Mean nearest-neighbour distance and density for a set of crystals that contain arsenic

Below are calculated values of the mean nearest-neighbour distance and density for 12 crystals that contain arsenic. The method is PBEsol, and the program is Quantum ESPRESSO 7.5. The mean atomic mass follows directly from the formula. No calculation is needed for it.

\begin{tabular}{lrrrr}
\hline
crystal & structure & mean nearest-neighbour distance (Å) & density (g/cm³) & mean atomic mass (u) \\
\hline
Sr2AuAs & Heusler & 3.2503 & 7.0 & 111.78 \\
NbAs & NiAs type & 2.6223 & 8.0 & 83.91 \\
AlIn4Sb2As3 & Cm & 2.6090 & 5.4 & 95.45 \\
NbMoAs2 & P-3m1 & 2.5619 & 8.6 & 84.67 \\
Nb2AsP & Cc & 2.5385 & 7.4 & 72.93 \\
GaInAs2 & Cm & 2.4965 & 5.5 & 83.60 \\
AlGa4As5 & R3m & 2.4512 & 5.0 & 68.05 \\
Ga2InAs2P & Imm2 & 2.4176 & 5.1 & 72.51 \\
Al3BAs2P2 & Pmm2 & 2.2865 & 3.3 & 37.94 \\
In4AsN3 & P-43m & 2.2473 & 6.6 & 72.03 \\
GaAs3N4 & P3m1 & 1.9419 & 4.5 & 43.81 \\
PbAs2O6 & P-31m & 1.9261 & 6.6 & 50.34 \\
\hline
\end{tabular}

The density ranges from 3.3 g/cm³ for Al3BAs2P2 to 8.6 g/cm³ for NbMoAs2. As a tendency, the mean atomic mass is higher in crystals whose density is higher. This does not hold for every pair. Nb2AsP and AlIn4Sb2As3 go against this tendency. The density of Nb2AsP is higher, 7.4 g/cm³ against 5.4 g/cm³. Yet its mean atomic mass is lower, 72.93 u against 95.45 u. AlIn4Sb2As3 has the heavier atoms, yet it is the less dense of the two. The reason is the volume per atom, 29.392 Å³ for AlIn4Sb2As3 and 16.350 Å³ for Nb2AsP. The extra room more than makes up for the extra mass. The mean density is 8.0 g/cm³ for the 3 crystals that contain niobium. It is 5.4 g/cm³ for the remaining crystals.